Calculations with HSE06 in VASP give the maximum gap near the Fermi level and maximum atomic spin moment for each of the 8 point defects in crystals that contain iron in the table. These calculations use structures that had already been relaxed with PBEsol.

| crystal | crystal structure | defect | max. gap near the Fermi level (eV) | max. spin moment of an atom (μB) |
|---|---|---|---|---|
| Li2AlFeO4 | Pmn2_1 | Li vacancy, cell of 31 atoms | 2.7 | 4.12 |
| La3FeO6 | R3 | 16.7% N | 2.4 | 3.42 |
| LaFeBi2O6 | R3 | Fe-on-Bi antisite (site 1 of 2), cell of 30 atoms | 2.2 | 4.21 |
| KFeSe2 | C2/c | Cd-doped, cell of 32 atoms | 1.4 | 3.55 |
| CaFeP2O7 | P-1 | O interstitial, cell of 45 atoms | 1.4 | 4.07 |
| BiFeO3 | R3c | Cl-doped, cell of 30 atoms | 1.0 | 4.11 |
| FeBO3 | R-3c | O vacancy, cell of 39 atoms | 0.8 | 4.24 |
| FeS2 | Pa-3 | 12.5% P | 0.5 | 0.39 |

With 2.7 eV, the maximum gap near the Fermi level of the Li vacancy in Li2AlFeO4 is the largest in the table. The maximum gap near the Fermi level of FeS2 with 12.5% P, 0.5 eV, is the smallest. No clear connection between the maximum gap near the Fermi level and the maximum atomic spin moment can be read from this table.